Below you'll find 12 crystals that contain oxygen with their effective electron mass and minimum direct gap. These are calculated values. The method was PBE, run in CP2K 2026.2. I took structures that had already been relaxed with r2SCAN. Mean atomic mass needs no calculation here. The formula alone gives it.

| crystal | structure | electron mass (mₑ) | mean atomic mass (u) | minimum direct gap (eV) |
|---|---|---|---|---|
| NbBiO4 | Cmmm | 0.5 | 60.98 | 1.37 |
| ScTaGe2O6 | Fm-3m | 0.3 | 46.72 | 1.60 |
| NaLaSn2O6 | I-42m | 0.3 | 49.53 | 1.87 |
| In2SiGeO7 | Cm | 0.3 | 40.21 | 2.47 |
| NaLaHfPbO6 | F-43m | 0.3 | 64.36 | 2.64 |
| La2YAl3O9 | P-3m1 | 0.5 | 39.44 | 3.44 |
| HfSi2SnO8 | P2 | 0.5 | 40.11 | 3.51 |
| ScHf2TaO8 | I-4 | 1.8 | 59.24 | 4.08 |
| ZrSiO4 | Pmma | 1.0 | 30.55 | 4.19 |
| ZrHfO4 | I4_1/a | 0.9 | 55.62 | 4.45 |
| Sc2HfGeO7 | Cm | 1.7 | 41.18 | 4.53 |
| NaHSO4 | P2_1/c | 0.6 | 17.15 | 5.83 |

Crystals with a larger minimum direct gap mostly have a larger effective electron mass as well. It is a tendency, not a strict rule. Compare NaHSO4 with ScHf2TaO8. NaHSO4 has the larger minimum direct gap of the two, 5.83 eV against 4.08 eV. Its effective electron mass is still smaller, 0.6 mₑ against 1.8 mₑ. ZrHfO4 and Sc2HfGeO7 have nearly the same minimum direct gap, 4.45 eV and 4.53 eV. Their effective electron mass differs clearly, 0.9 mₑ against 1.7 mₑ. The minimum direct gap ranges from 1.37 eV for NbBiO4 to 5.83 eV for NaHSO4.